**Worked example: minimum direct gap, volume per atom and density of crystals that contain oxygen**

Using VASP 6.6.1 at the PBE+U level, we computed the minimum direct gap, volume per atom and density of 12 crystals that contain oxygen. The table collects these results.

```
crystal    structure  minimum direct gap (eV)  volume per atom (Å³)  density (g/cm³)
SiO2        P4_2/mnm                     5.04                   8.0            4.140
NiO         P4_2/mmc                     1.22                   9.8            6.313
CoAgO2      P6_3/mmc                     1.87                  11.2            7.376
MgZnO2         P-6m2                     2.49                  11.2            4.492
TiSiSn2O8      I-4m2                     1.87                  11.8            5.169
Zr2TiSiO8      I-4m2                     3.72                  12.0            4.463
ScGaCu2O4      P-3m1                     2.09                  12.3            5.181
GaInCu2O4      P-3m1                     1.50                  12.8            6.087
Ba2ZrTiO6      Fm-3m                     2.63                  14.2            5.976
BaCeO2F2         R3m                     2.27                  17.1            5.639
SiGeO4         F-43m                     3.79                  19.6            2.331
TiGeO4         F-43m                     4.05                  24.2            2.113
```

In most cases, the crystal with the larger minimum direct gap has the lower density. Ba2ZrTiO6 and TiSiSn2O8 go against this. The minimum direct gap is larger for Ba2ZrTiO6 (2.63 eV) than for TiSiSn2O8 (1.87 eV), whereas the density of Ba2ZrTiO6, 5.976 g/cm³, is higher than that of TiSiSn2O8, 5.169 g/cm³. Split the table into the 4 crystals that contain silicon and the rest. The mean minimum direct gap is 3.60 eV in the first group and 2.27 eV in the second. With a minimum direct gap of 3.72 eV and 3.79 eV, Zr2TiSiO8 and SiGeO4 are almost alike in this respect. Their density is not: 4.463 g/cm³ against 2.331 g/cm³. Of the crystals in the table, SiO2 has the largest minimum direct gap, 5.04 eV, and NiO has the smallest, 1.22 eV.

Calculations of this kind do not tell us whether all of these crystals can be made, and some of them exist only on paper.